**Crystals that contain magnesium: band gaps**

Using Quantum ESPRESSO 7.5 with LDA, the band gaps of 9 crystals that contain magnesium were calculated, and they are listed in the following table. Before these calculations, the structures were relaxed with a different method, r2SCAN. The mean atomic mass was not calculated with the method above. It follows from the chemical formula.

```
crystal      structure  mean atomic mass (u)  band gap (eV)
Mg2AlGa3O8        R-3m                    29           3.54
Na4Mg2SeS3        Fmm2                    32           2.42
Mg5CdTe6          P31m                    83           1.87
MgAl2C2          P-3m1                    20           1.72
MgZnCdHgTe4       Aem2                   114           0.50
Mg2CrMoN4        P-6m2                    32           0.00
Mg2ZnGeO4       P4/mmm                    31           0.00
Mg4WSiO8          P3m1                    31           0.00
Mg2ZnCuO4       P4/mmm                    30           0.00
```

For the 3 crystals that contain zinc, the mean band gap comes to 0.17 eV. The remaining crystals have a mean of 1.59 eV. The band gap does not follow the mean atomic mass in any clear way for these crystals.

The results say nothing about whether each crystal can be made. Some of them have been described only on paper.